For 11 crystals of space group P-43m that contain arsenic we calculated the lattice parameter a, density and band gap with revTPSS, using VASP 6.6.1. The results are collected in the table below. Note for newcomers: the mean atomic mass column comes from the chemical formula, not from the calculations.

| crystal | mean atomic mass (u) | a (Å) | density (g/cm³) | band gap (eV) |
|---|---|---|---|---|
| Nb4Fe4Sb3As | 86 | 5.85 | 8.60 | 0.508 |
| Al4SbAs3 | 57 | 5.81 | 3.85 | 0.768 |
| Cu3AsS4 | 49 | 5.18 | 4.70 | 0.000 |
| In4As3P | 89 | 6.07 | 5.31 | 0.000 |
| Ga3AlAs4 | 67 | 5.67 | 4.87 | 0.980 |
| Nb4Fe4SbAs3 | 78 | 5.72 | 8.33 | 0.526 |
| In4SbAs3 | 101 | 6.23 | 5.54 | 0.000 |
| Sn3As4 | 94 | 5.78 | 5.65 | 0.573 |
| Ga3InAs4 | 78 | 5.79 | 5.34 | 0.248 |
| Al3BAs4 | 49 | 5.47 | 3.97 | 0.593 |
| AlB3As4 | 45 | 5.04 | 4.66 | 0.818 |

The largest lattice parameter a in the table belongs to In4SbAs3, and the smallest lattice parameter a belongs to AlB3As4. The table shows a positive tendency between mean atomic mass and lattice parameter a. A higher mean atomic mass mostly comes with a larger lattice parameter a. Nb4Fe4SbAs3 and Al4SbAs3 go against this tendency. The mean atomic mass of Nb4Fe4SbAs3 (78 u) is higher than that of Al4SbAs3 (57 u), yet its lattice parameter a (5.72 Å) is smaller than the lattice parameter a of Al4SbAs3 (5.81 Å). A second exception is Sn3As4, which has a higher mean atomic mass than Nb4Fe4Sb3As (94 u against 86 u), yet its lattice parameter a is smaller than that of Nb4Fe4Sb3As (5.78 Å against 5.85 Å). The 3 crystals that contain indium have a mean lattice parameter a of 6.03 Å. The others average 5.56 Å.